# The Young's modulus and mean nearest-neighbour distance of crystals that contain gallium

Calculations with PBEsol in VASP 6.6.1 supplied the Young's modulus and mean nearest-neighbour distance of the 13 crystals that contain gallium shown in the table.

| crystal | Young's modulus (GPa) | mean nearest-neighbour distance (Å) |
|---|---|---|
| Ga2InAs3 (Imm2) | 90.59 | 2.4777 |
| MgZnAl2Ga2O8 (Imm2) | 234.54 | 1.9379 |
| YGaO3 (Pnma) | 225.91 | 2.0307 |
| AlGaHgS4 (I-4) | 58.20 | 2.3083 |
| GaInSbP (Pmm2) | 76.80 | 2.5184 |
| Ga2CdS4 (I-4) | 57.79 | 2.3186 |
| Ga2AsBr (Pmn2_1) | 25.12 | 2.4716 |
| GaInTe5 (I-4) | 40.25 | 2.7375 |
| AlGa2Co2 (P-3m1) | 196.63 | 2.3998 |
| Al2GaAsN2 (P3m1) | 121.35 | 2.0104 |
| ScGaInN3 (P3m1) | 272.79 | 2.2061 |
| NaGa2AgTe4 (I-4) | 20.58 | 2.6865 |
| GaInAg2S4 (I-42m) | 52.34 | 2.3698 |

On the whole, the Young's modulus falls as the mean nearest-neighbour distance rises, though the trend admits exceptions. Take Ga2InAs3 and Ga2CdS4. The mean nearest-neighbour distance of Ga2InAs3 is larger, 2.4777 Å against 2.3186 Å, but its Young's modulus, 90.59 GPa, is higher than that of Ga2CdS4, 57.79 GPa. Of all entries, the largest mean nearest-neighbour distance belongs to GaInTe5 (2.7375 Å) and the smallest mean nearest-neighbour distance to MgZnAl2Ga2O8 (1.9379 Å). AlGa2Co2 and GaInAg2S4 have nearly the same mean nearest-neighbour distance (2.3998 Å and 2.3698 Å) but clearly different values of the Young's modulus, at 196.63 GPa and 52.34 GPa.